# Calculated maximum shift of a host atom, outward shift of the neighbours and defect formation energy for indium vacancies

The following table gives calculated values of maximum shift of a host atom, outward shift of the neighbours and defect formation energy for 11 indium vacancies. All calculations used PET-OMat-S+D3(BJ) and were run in UPET 0.3.1.

```
crystal      crystal structure                                      defect  max. shift of a host atom (Å)  mean outward shift of neighbours (Å)  defect formation energy (eV)
Al2GaInSb4                  Pm                In vacancy, cell of 31 atoms                          0.548                                -0.507                         1.859
GaInP2                    P3m1                In vacancy, cell of 35 atoms                          0.539                                -0.440                         3.601
Al2In3SbAs4                R3m  In vacancy (site 2 of 3), cell of 29 atoms                          0.460                                -0.421                         2.369
Al3InP4                   P3m1                In vacancy, cell of 31 atoms                          0.455                                -0.381                         3.796
InCuSn2P4                  I-4                In vacancy, cell of 31 atoms                          0.360                                -0.355                         2.915
GaInAsP                   P3m1                In vacancy, cell of 35 atoms                          0.374                                -0.347                         3.611
AlIn5P6                  P-4m2  In vacancy (site 3 of 3), cell of 23 atoms                          0.342                                -0.331                         4.120
AlInSbP                    R3m                In vacancy, cell of 27 atoms                          0.490                                -0.322                         3.562
ScAl2InO6                   R3                In vacancy, cell of 39 atoms                          0.465                                 0.134                         7.294
InS                        R3m  In vacancy (site 1 of 2), cell of 27 atoms                          1.555                                 0.257                         1.219
In5As2P2N                  R3m  In vacancy (site 2 of 5), cell of 29 atoms                          0.789                                 0.477                         3.025
```

Reading down the outward shift of the neighbours column, the largest value is that of the In vacancy in In5As2P2N, 0.477 Å, and the smallest value is that of the In vacancy in Al2GaInSb4, -0.507 Å. The outward shift of the neighbours and the maximum shift of a host atom show no clear relation in this table. For the 3 entries that contain gallium, the outward shift of the neighbours averages -0.431 Å. For all other entries it averages -0.118 Å.

The defects are neutral, and their energies refer to atoms exchanged with the pure elements.